## Crystals of three elements: elastic constant C12, Debye temperature and longitudinal speed of sound

For 14 crystals of three elements we calculated the elastic constant C12, Debye temperature and longitudinal speed of sound with PBEsol, using the unnamed plane-wave code. The results are collected in the table below.

```
crystal          structure  C12 (GPa)  elastic Debye temperature (K)  longitudinal speed of sound (km/s)
Al3InN4             I4/mmm        163                         854.85                                 9.1
Ti2IrSi2            P4/mbm        153                         538.02                                 6.7
TiPdSi               P-62m        120                         485.35                                 6.6
Mg2Pd3O8            P6_3mc        134                         455.21                                 6.0
Ti3Co4Pt              R-3m        185                         382.80                                 5.7
LiLaSi            P6_3/mmc         28                         367.38                                 5.2
Al4Sb3As             P-43m         43                         301.01                                 4.9
Al5Sb4As               R3m         36                         294.98                                 4.8
KCdF3     cubic perovskite         34                         302.74                                 4.7
VFeBi         half-Heusler        101                         219.64                                 4.3
ZnNiSn2              P-3m1         71                         279.40                                 4.2
ZnIn2Ni              P-3m1         52                         221.29                                 3.7
SiSn6O8              F-43m         33                         253.23                                 3.7
Cs2Ge2O3              R-3m         26                         242.33                                 3.4
```

Of the crystals considered, Al3InN4 has the highest longitudinal speed of sound, at 9.1 km/s, whereas Cs2Ge2O3, at 3.4 km/s, has the lowest. In general, the longitudinal speed of sound tends to be higher where the Debye temperature is higher. The comparison of SiSn6O8 with VFeBi runs counter to this trend. Although SiSn6O8 has the higher Debye temperature of the two (253.23 K against 219.64 K), its longitudinal speed of sound is lower (3.7 km/s against 4.3 km/s). Averaged over the 3 crystals that contain titanium, the longitudinal speed of sound is 6.3 km/s. For the other crystals the mean is 4.9 km/s.